**Crystals of space group Im-3m: volumes per atom**

This table contains calculated values of the volumes per atom for 9 crystals of space group Im-3m. The calculations were made with PBE in VASP. Values of the mean atomic mass derive from the formula rather than from the calculations.

```
crystal  volume per atom (Å³)  mean atomic mass (u)
Ta4H3                   12.30                103.83
Co4F                    12.98                 50.95
Lu3Au                   27.82                180.47
In3Sb                   29.48                116.55
Pb4As                   35.03                180.74
SiSe4                   23.06                 68.79
Zr4F                    21.24                 76.78
CdF4                    14.42                 37.68
TiH4                     7.75                 10.38
```

The volume per atom mostly increases along with the mean atomic mass. Ta4H3 does not follow this tendency. Compared with SiSe4, it has the higher mean atomic mass (103.83 u against 68.79 u), but the smaller volume per atom (12.30 Å³ against 23.06 Å³). Pb4As has the largest volume per atom of the table, 35.03 Å³, and TiH4 the smallest, 7.75 Å³.